### Crystals of two elements, calculated Fermi velocity and density of states near the Fermi level

I calculated the Fermi velocity and density of states near the Fermi level for 15 crystals of two elements with PBEsol, using FLEUR MaX-R8.1, and list the results below. Note on the table: the mean atomic mass is taken from the formula and is not a calculated quantity.

| crystal | structure | mean atomic mass (u) | mean Fermi velocity (×10⁵ m/s) | DOS within 0.2 eV of the Fermi level (states/eV per atom) |
|---|---|---|---|---|
| Zn3Au | Cu3Au type | 98 | 13.3 | 0.2 |
| AlSb | rock salt | 74 | 8.9 | 0.6 |
| GePb | zinc blende | 140 | 8.3 | 0.2 |
| SnN | rock salt | 66 | 8.2 | 0.5 |
| YTe | rock salt | 108 | 7.9 | 0.6 |
| LuB2 | P6/mmm | 66 | 6.9 | 0.3 |
| NaSi | rock salt | 26 | 6.6 | 0.7 |
| RuW | R-3m | 142 | 5.7 | 0.9 |
| ZrCd2 | I4/mmm | 105 | 5.5 | 0.6 |
| Ru3Mo | Cu3Au type | 100 | 5.1 | 0.9 |
| TaP | WC type | 106 | 3.7 | 0.2 |
| MnFe3 | P-6m2 | 56 | 3.2 | 1.2 |
| Co3Rh | R-3m | 70 | 2.8 | 1.3 |
| Ba2N | R-3m | 96 | 2.8 | 0.7 |
| SrLa | WC type | 113 | 2.3 | 1.7 |

As a rule, a higher Fermi velocity goes with a lower density of states near the Fermi level here, with some exceptions. The tendency does not hold for AlSb and TaP. Although AlSb has the higher Fermi velocity, 8.9 ×10⁵ m/s compared with 3.7 ×10⁵ m/s, its density of states near the Fermi level of 0.6 states/eV per atom is higher than the 0.2 states/eV per atom of TaP. I find the largest value of Fermi velocity for Zn3Au, 13.3 ×10⁵ m/s, and the smallest for SrLa, 2.3 ×10⁵ m/s.